Longitudinal speed of sound, elastic constant C11 and formation energy of crystals of four elements

The table below lists the longitudinal speed of sound, elastic constant C11 and formation energy of 7 crystals of four elements, all calculated with PET-OMAD-S in UPET.

| crystal | longitudinal speed of sound (km/s) | C11 (GPa) | formation energy (eV/atom) |
|---|---|---|---|
| MgZn2CdS4 (R3m) | 5.0 | 96.8 | -0.9034 |
| TiWCN (R3m) | 6.9 | 495.1 | -0.8195 |
| NbAl7Rh3W (P312) | 5.7 | 239.5 | -0.3966 |
| TiCu2HgTe4 (I-42m) | 3.2 | 59.3 | -0.1797 |
| AlTlAsP (R3m) | 4.2 | 106.9 | -0.1150 |
| Ga3InSb3As (P3m1) | 3.8 | 77.9 | -0.1088 |
| Ga3InSb3N (R3m) | 3.9 | 88.5 | 0.0328 |

The longitudinal speed of sound ranges from 3.2 km/s for TiCu2HgTe4 up to 6.9 km/s for TiWCN. On the whole, crystals with a higher elastic constant C11 also have a higher longitudinal speed of sound, though not every pair follows this. Not every crystal fits, though. AlTlAsP has a higher elastic constant C11 than MgZn2CdS4 (106.9 GPa against 96.8 GPa), yet a lower longitudinal speed of sound (4.2 km/s against 5.0 km/s).